For 8 films that contain oxygen, we collect here the ionisation energy, electron affinity, minimum direct gap and surface energy as obtained from PBEsol calculations carried out in GPAW 26.7.0.

<table>
<tr><th>crystal</th><th>crystal structure</th><th>film</th><th>ionisation energy (eV)</th><th>electron affinity (eV)</th><th>minimum direct gap (eV)</th><th>surface energy (J/m²)</th></tr>
<tr><td>Ta2O5(110)</td><td>C2/c</td><td>9.1 Å</td><td>6.686</td><td>3.632</td><td>3.082</td><td>1.1</td></tr>
<tr><td>Na2TaNbO6(11-20)</td><td>R-3</td><td>11.0 Å</td><td>6.530</td><td>3.768</td><td>2.822</td><td>1.0</td></tr>
<tr><td>TeO2(100)</td><td>P4_32_12</td><td>9.6 Å</td><td>5.702</td><td>3.042</td><td>2.755</td><td>0.5</td></tr>
<tr><td>SiO2(100)</td><td>P4_12_12</td><td>10.0 Å</td><td>7.521</td><td>5.224</td><td>2.298</td><td>2.0</td></tr>
<tr><td>Bi2O3(0001)</td><td>R-3c</td><td>9.2 Å</td><td>3.697</td><td>1.722</td><td>1.975</td><td>0.6</td></tr>
<tr><td>SnO2(100)</td><td>rutile</td><td>9.5 Å</td><td>8.097</td><td>6.443</td><td>1.654</td><td>1.3</td></tr>
<tr><td>SnSO(001)</td><td>P2_13</td><td>11.5 Å</td><td>6.233</td><td>5.231</td><td>1.038</td><td>0.7</td></tr>
<tr><td>AlCuO2(100)</td><td>Pna2_1</td><td>5.2 Å</td><td>4.665</td><td>3.745</td><td>0.919</td><td>0.7</td></tr>
</table>

At one end of the range stands SiO2(100), with a surface energy of 2.0 J/m², and at the other TeO2(100), with 0.5 J/m². Crystals with a higher surface energy tend to have a higher ionisation energy as well. Not every pair follows this pattern. Although SiO2(100) has a higher surface energy than SnO2(100), 2.0 J/m² versus 1.3 J/m², its ionisation energy of 7.521 eV is lower than that of SnO2(100), which is 8.097 eV.